# Crystals of four elements: net spin moment per atom and volume per atom

Using VASP with PBE, the net spin moment per atom and volume per atom were calculated for 10 crystals of four elements. The table shows the results. The mean atomic mass is not a result of the calculations. It follows directly from the formula.

| crystal | net moment per atom (μB) | volume per atom (Å³) | mean atomic mass (u) |
|---|---|---|---|
| MnFe2CoNi2 (P2/m) | 1.96 | 11.69 | 57.16 |
| Ti2GaFeCo2 (Cmcm) | 0.35 | 13.08 | 56.53 |
| Mn2Ni2Au2Ge7 (C2/m) | 0.35 | 16.52 | 86.89 |
| La2Ga4FeNi (Amm2) | 0.25 | 20.33 | 83.91 |
| CoCuAgSn (F-43m) | 0.22 | 15.53 | 87.26 |
| Mg3CdNi2Te6 (Pm) | 0.19 | 30.82 | 89.03 |
| AlRuBi2O6 (Pmm2) | 0.11 | 12.33 | 64.20 |
| Co2Ni2RhC2 (Pbam) | 0.06 | 10.27 | 51.74 |
| Ca3NiCu7Sn4 (P6_3mc) | 0.00 | 18.60 | 73.24 |
| LuScNi12P7 (P-6) | 0.00 | 12.06 | 54.34 |

Although MnFe2CoNi2 and Ti2GaFeCo2 match closely in mean atomic mass, at 57.16 u and 56.53 u, their net spin moment per atom is clearly different, 1.96 μB against 0.35 μB. Comparing the mean atomic mass with the net spin moment per atom does not reveal any clear pattern here. A mean net spin moment per atom of 0.85 μB is found for the 3 crystals that contain iron, and one of 0.13 μB for the others.